Calculations with PBE, run in VASP 6.6.1, supply the lattice parameters a of the 10 crystals of space group Pm-3m that contain bismuth in the table. The mean atomic mass in the table follows from the formula and not from the calculations.

```
crystal     mean atomic mass (u)  a (Å)
Al3BiO3                     48.3  4.768
Al3BiO                      61.2  4.495
Bi2H3                       84.2  4.307
BBi4N3                     111.1  5.163
Zn3Bi2                     122.8  5.323
InBi3O                     151.6  5.010
PrBi3H                     153.8  5.042
NaHf3NbBi3                 159.8  5.947
Bi2Te3                     160.2  5.853
Hf3PtBi                    187.9  5.091
```

Bi2H3 has the smallest lattice parameter a of the set and NaHf3NbBi3 the largest, with 4.307 Å and 5.947 Å. The lattice parameter a and the mean atomic mass mostly rise together in this table. Compare Al3BiO3 with Bi2H3: the lattice parameter a of Al3BiO3, 4.768 Å, exceeds that of Bi2H3, 4.307 Å, yet the mean atomic mass of Al3BiO3, 48.3 u, is lower than the 84.2 u of Bi2H3.